A table of minimum direct gaps for crystals that contain titanium

Using GPAW at the rSCAN level, the minimum direct gaps were worked out for 15 crystals that contain titanium, as the table shows. All crystal structures had been relaxed beforehand using PBEsol. No calculation was needed for the mean atomic mass, which followed from each formula.

```
crystal,structure,mean atomic mass (u),minimum direct gap (eV)
TiCoBi,half-Heusler,105.26,1.81
HfTiPb2O6,Fm-3m,73.68,2.92
HfTiPb2O6,P4mm,73.68,3.22
TiSnPb2O6,P4mm,67.70,2.69
ZrTiPb2O6,P4/mmm,64.95,2.69
ZrTiPb2O6,R3m,64.95,3.09
ZrTiPb2O6,P4mm,64.95,3.27
ZrHf2TiS8,I-42m,62.71,1.00
HfTiO4,Cmmm,48.39,2.64
BaTiO3,cubic perovskite,46.64,2.29
SrTiO3,I4/mcm,36.70,2.38
ZrTiO4,P2/c,33.85,3.31
ZrTiO4,P-4m2,33.85,2.84
TiO2,P4_2/mnm,26.62,2.23
TiO2,Pa-3,26.62,2.12
```

Among these crystals, ZrTiO4 (P2/c) had the largest minimum direct gap, at 3.31 eV, and ZrHf2TiS8 the smallest, at 1.00 eV. Across these crystals, the mean atomic mass and the minimum direct gap appeared to vary independently. For the 6 crystals that contain lead, the average minimum direct gap was 2.98 eV. The remaining crystals averaged 2.29 eV.